What follows is a set of 11 single layers, with the density of states near the Fermi level, work function and mean nearest-neighbour distance of each worked out by calculation with PBEsol in VASP 6.6.1.

```
crystal,DOS within 0.2 eV of the Fermi level (states/eV per atom),work function (eV),mean nearest-neighbour distance (Å)
GeSnTe4,0.599,5.00,2.83
TiSnTe4,0.474,5.09,2.78
GaSb,0.408,4.28,2.75
Zr2Sn2Se7S,0.195,5.86,2.64
CuBi2S4,0.551,5.72,2.62
Ti2PTe2,0.496,5.00,2.57
MoSnSe4,0.561,5.21,2.55
TiTaTe2S2,0.592,4.71,2.54
NiTe2,0.544,4.52,2.54
WMo3S12,0.349,5.32,2.24
V2SiO2,0.890,5.68,1.90
```

The work function spans the range from 4.28 eV for GaSb to 5.86 eV for Zr2Sn2Se7S. Knowing the work function of a crystal in this table tells one little about its mean nearest-neighbour distance. A mean work function of 4.86 eV for the 5 crystals that contain tellurium compares with 5.34 eV for all the others.